### Calculated Young's modulus, minimum direct gap and elastic constant C11 for crystals that contain cadmium

The rows hold 17 crystals that contain cadmium. Their Young's modulus, minimum direct gap and elastic constant C11 are calculated values, obtained with PBE+D3 in SIESTA 5.4.2.

| crystal | structure | Young's modulus (GPa) | minimum direct gap (eV) | C11 (GPa) |
|---|---|---|---|---|
| Cd2SeS | R3m | 40.75 | 0.82 | 82.20 |
| Cd4TeSe3 | P-43m | 26.52 | 0.62 | 55.40 |
| CdS | wurtzite | 40.66 | 1.35 | 80.80 |
| Cd2HgTe3 | P3m1 | 29.04 | 0.20 | 55.72 |
| Na6CdBr8 | Fm-3m | 26.44 | 3.45 | 38.51 |
| Zn3CdO4 | P3m1 | 81.39 | 0.28 | 145.92 |
| Zn3CdSe4 | P3m1 | 54.60 | 1.00 | 89.32 |
| HgCdTe2 | P-4m2 | 39.57 | 0.18 | 73.64 |
| CdSnO3 | R32 | 132.92 | 0.39 | 229.05 |
| Ga2CdS4 | I-4 | 56.18 | 2.26 | 61.08 |
| Ga2CdTe4 | I-4 | 39.84 | 1.10 | 41.32 |
| ZnCdSeS | P3m1 | 52.04 | 0.81 | 87.56 |
| CdTe | zinc blende | 27.36 | 0.76 | 40.49 |
| Mg2CdHg2S5 | I-4m2 | 39.65 | 1.12 | 85.44 |
| Na6CdI8 | Fm-3m | 22.88 | 2.53 | 33.67 |
| Ga2CdSe4 | I-4 | 48.31 | 1.40 | 53.18 |
| CdHgS2 | P-4m2 | 39.86 | 0.40 | 98.25 |

Elastic constant C11 and Young's modulus go together, as a rule. A higher elastic constant C11 mostly comes with a higher Young's modulus. CdHgS2 and Ga2CdS4 go against this. CdHgS2 has the higher elastic constant C11 (98.25 GPa against 61.08 GPa) but the lower Young's modulus (39.86 GPa against 56.18 GPa). At the top for Young's modulus stands CdSnO3, with 132.92 GPa. At the bottom stands Na6CdI8, with 22.88 GPa.